Results for films that contain indium: surface energy, work function and density of states near the Fermi level

The table lists the surface energy, work function and density of states near the Fermi level of 6 films that contain indium, calculated with PBEsol in the unnamed plane-wave code.

```json
[
  {"crystal": "Ti2InNi2(100)", "crystal structure": "P4_2/mnm", "film": "13.7 Å", "surface energy (J/m²)": 2.174, "work function (eV)": 3.9, "DOS within 0.2 eV of the Fermi level (states/eV per atom)": 0.92},
  {"crystal": "Ti3In3Ir2(10-10)", "crystal structure": "P-62m", "film": "12.6 Å", "surface energy (J/m²)": 1.989, "work function (eV)": 4.2, "DOS within 0.2 eV of the Fermi level (states/eV per atom)": 0.59},
  {"crystal": "ScInCu(11-20)", "crystal structure": "P6_3/mmc", "film": "4.5 Å", "surface energy (J/m²)": 1.384, "work function (eV)": 4.2, "DOS within 0.2 eV of the Fermi level (states/eV per atom)": 1.24},
  {"crystal": "RbIn2Au4(101)", "crystal structure": "I4/mcm", "film": "15.1 Å", "surface energy (J/m²)": 0.657, "work function (eV)": 3.5, "DOS within 0.2 eV of the Fermi level (states/eV per atom)": 0.34},
  {"crystal": "InP(001)", "crystal structure": "rock salt", "film": "8.2 Å", "surface energy (J/m²)": 0.536, "work function (eV)": 4.9, "DOS within 0.2 eV of the Fermi level (states/eV per atom)": 0.57},
  {"crystal": "InSb(100)", "crystal structure": "I-4m2", "film": "8.7 Å", "surface energy (J/m²)": 0.415, "work function (eV)": 4.4, "DOS within 0.2 eV of the Fermi level (states/eV per atom)": 0.39}
]
```

Where the surface energy is higher, the density of states near the Fermi level is usually higher too. Compare Ti2InNi2(100) with ScInCu(11-20): the surface energy is 2.174 J/m² against 1.384 J/m², while the density of states near the Fermi level is 0.92 states/eV per atom against 1.24 states/eV per atom, so Ti2InNi2(100) has the lower density of states near the Fermi level despite the higher surface energy. The highest density of states near the Fermi level in the table belongs to ScInCu(11-20), at 1.24 states/eV per atom, and the lowest to RbIn2Au4(101), at 0.34 states/eV per atom.